Calculated maximum atomic spin moment and degree of spin polarisation near the Fermi level for crystals that contain hafnium

Below are 7 crystals that contain hafnium. Their maximum atomic spin moment and degree of spin polarisation near the Fermi level come from calculations with PW91, run in SIESTA. The crystal structures were relaxed beforehand with PBEsol, a different method from the one used for these values. Unlike the other columns, the mean atomic mass was not computed. It is simply read off from the formula.

| crystal | max. spin moment of an atom (μB) | mean atomic mass (u) | degree of spin polarisation (%) |
|---|---|---|---|
| HfV (WC type) | 1.157 | 114.7 | 54 |
| Hf2VRu2N5 (I4/mmm) | 0.927 | 68.0 | 36 |
| BaHfFe2O6 (P4/mmm) | 2.309 | 52.4 | 58 |
| Sr2HfRuO6 (I4/m) | 1.352 | 55.1 | 98 |
| HfCo2Cu (P3m1) | 1.711 | 90.0 | 45 |
| HfCr (WC type) | 2.339 | 115.2 | 27 |
| Hf2Nb2VN5 (I4/mmm) | 1.296 | 66.4 | 18 |

The largest maximum atomic spin moment in this set belongs to HfCr, and the smallest maximum atomic spin moment belongs to Hf2VRu2N5. Their values are 2.339 μB and 0.927 μB. The maximum atomic spin moment and the degree of spin polarisation near the Fermi level show no clear relation in this table. It helps to look at a subset. Among the crystals, 3 contain vanadium. Their mean maximum atomic spin moment is 1.127 μB, against 1.928 μB for the remaining ones.